# A look at distance to the site's neighbours and change in volume per atom in point defects in crystals that contain oxygen

The table below lists the distance to the site's neighbours and change in volume per atom of 9 point defects in crystals that contain oxygen, all calculated with PBEsol in VASP 6.6.1.

```
crystal,crystal structure,defect,mean distance to neighbours (Å),change in volume (%)
HfO2,P4_2/nmc,"12.5% F, +0.5% biaxial strain in the (001) plane",2.309,-1.33
Ba2ZrTiO6,Fm-3m,"Sb-doped, cell of 40 atoms",2.067,-0.17
ScZnAlO4,R3m,"Cu-doped, cell of 28 atoms",1.978,-0.16
Al4Bi2O9,Pbam,"F-doped, cell of 30 atoms",1.868,0.34
TiO2,Pbcn,"Pd-doped, cell of 24 atoms",1.986,0.38
ZrO2,Pnma,12.5% N,2.135,1.13
HfTiO4,Pmc2_1,12.5% N,1.875,2.30
AlGaCu2O4,P-3m1,25% Mg,2.002,2.73
Li3PO4,Pmn2_1,"S-doped, cell of 32 atoms",1.998,5.42
```

Set side by side, the changes in volume per atom and distances to the site's neighbours in the table do not follow each other in any obvious way. Looking at change in volume per atom alone, S-doped Li3PO4 leads with 5.42 %, and HfO2 with 12.5% F trails with −1.33 %.